# Films that contain aluminium: calculated mean nearest-neighbour distance and band gap

The table below lists the mean nearest-neighbour distance and band gap of 11 films that contain aluminium, all calculated with r2SCAN in VASP 6.6.1.

<table>
<tr><th>crystal</th><th>crystal structure</th><th>film</th><th>mean nearest-neighbour distance (Å)</th><th>band gap (eV)</th></tr>
<tr><td>AlBN2(11-20)</td><td>R3m</td><td>7.1 Å</td><td>1.591</td><td>2.6</td></tr>
<tr><td>GaAlAs2(010)</td><td>Cm</td><td>4.0 Å</td><td>2.390</td><td>2.2</td></tr>
<tr><td>TiAlRu2(110)</td><td>P4/mmm</td><td>8.5 Å</td><td>2.577</td><td>0.0</td></tr>
<tr><td>Al2In(11-20)</td><td>CdI2 type</td><td>6.0 Å</td><td>2.829</td><td>0.0</td></tr>
<tr><td>Al2O3(100)</td><td>C2/m</td><td>11.5 Å</td><td>1.783</td><td>5.3</td></tr>
<tr><td>AlPt(001)</td><td>P2_13</td><td>4.9 Å</td><td>2.502</td><td>0.0</td></tr>
<tr><td>Al2Cu(111)</td><td>antifluorite</td><td>13.2 Å</td><td>2.455</td><td>0.0</td></tr>
<tr><td>Al3Cu3Ru4(100)</td><td>C2/m</td><td>7.3 Å</td><td>2.503</td><td>0.0</td></tr>
<tr><td>Al3Ru2(101)</td><td>I4/mmm</td><td>12.0 Å</td><td>2.509</td><td>0.0</td></tr>
<tr><td>AlInO3(11-20)</td><td>R3m</td><td>9.7 Å</td><td>1.892</td><td>1.9</td></tr>
<tr><td>TiAl2(010)</td><td>Pmmn</td><td>5.6 Å</td><td>2.746</td><td>0.0</td></tr>
</table>

The mean nearest-neighbour distance is largest for Al2In(11-20), at 2.829 Å, and smallest for AlBN2(11-20), at 1.591 Å. There is a general tendency for the mean nearest-neighbour distance to be smaller in crystals whose band gap is larger, even if not every pair follows it. One exception is GaAlAs2(010) compared with AlInO3(11-20). Its band gap of 2.2 eV exceeds the 1.9 eV of AlInO3(11-20), while its mean nearest-neighbour distance of 2.390 Å is larger than the 1.892 Å of AlInO3(11-20).